## Calculated ionisation energy, minimum direct gap and electron affinity of films that contain titanium

Each row holds one of 19 films that contain titanium, together with its ionisation energy, minimum direct gap and electron affinity. The values come from HSE06 calculations run in VASP. The geometries come from an earlier relaxation with PBE.

```
crystal           crystal structure                    film  ionisation energy (eV)  minimum direct gap (eV)  electron affinity (eV)
ZrHfTi2O8(100)                I-4m2                  10.2 Å                    8.08                    4.614                   3.537
TiSiC2(11-20)                  P3m1                   6.4 Å                    4.95                    1.727                   3.248
TiGe2O6(001)                     C2                  11.7 Å                    9.52                    5.858                   3.673
HfTiO4(010)                  P2_1/m                   3.6 Å                    8.89                    5.593                   3.463
ZrTiO4(010)                P2_12_12                  10.3 Å                    7.73                    4.437                   3.301
Ba2TiO4(001)                 I4/mmm                  20.2 Å                    4.14                    3.273                   0.980
TiO2(100)                  I4_1/amd                   3.8 Å                    8.54                    4.698                   4.273
RbNaTiF6(110)                 F-43m                  12.0 Å                    9.98                    6.455                   3.523
MgTi2O5(001)                   Cmcm                  10.1 Å                    7.21                    4.248                   3.346
TiSnPb2O6(100)                 I4/m                  11.4 Å                    6.69                    3.263                   3.561
TiSiO4(100)                    Cmmm                  12.6 Å                    8.71                    2.872                   5.848
TiHgN2(11-20)                  P3m1                   6.9 Å                    5.15                    2.410                   2.757
Zr2Ti2SO7(100)                    –   8 Å, S at the surface                    8.18                    4.194                   3.986
Zr2Ti2SeO7(100)                   –  8 Å, Se at the surface                    7.79                    3.830                   3.961
Zr3Ti3Se4O8(001)                  –  8 Å, Se at the surface                    6.73                    1.928                   4.802
TiSnO4(100)                    Cmmm                  10.0 Å                    8.62                    2.493                   6.132
Rb2TiCl6(111)                 Fm-3m                  17.7 Å                    7.66                    3.567                   4.111
TiS2(001)                     Fd-3m                   9.8 Å                    6.44                    0.944                   5.496
Zr3Ti3S4O8(001)                   –   8 Å, S at the surface                    7.46                    2.497                   4.964
```

The highest ionisation energy in the table belongs to RbNaTiF6(110), at 9.98 eV, and the lowest to Ba2TiO4(001), at 4.14 eV. As a tendency, ionisation energy and minimum direct gap rise together. Entries with a higher ionisation energy generally show a larger minimum direct gap. Not every pair follows this. TiSnO4(100) has a higher ionisation energy than MgTi2O5(001), 8.62 eV against 7.21 eV, yet its minimum direct gap is smaller: 2.493 eV against 4.248 eV. Likewise, TiSiO4(100) has a higher ionisation energy than ZrTiO4(010) (8.71 eV and 7.73 eV, respectively), while its minimum direct gap is smaller than that of ZrTiO4(010) (2.872 eV against 4.437 eV). A close match in ionisation energy does not mean a close match in minimum direct gap. TiO2(100) has 8.54 eV and TiSnO4(100) 8.62 eV, yet the minimum direct gap is 4.698 eV for the one and 2.493 eV for the other.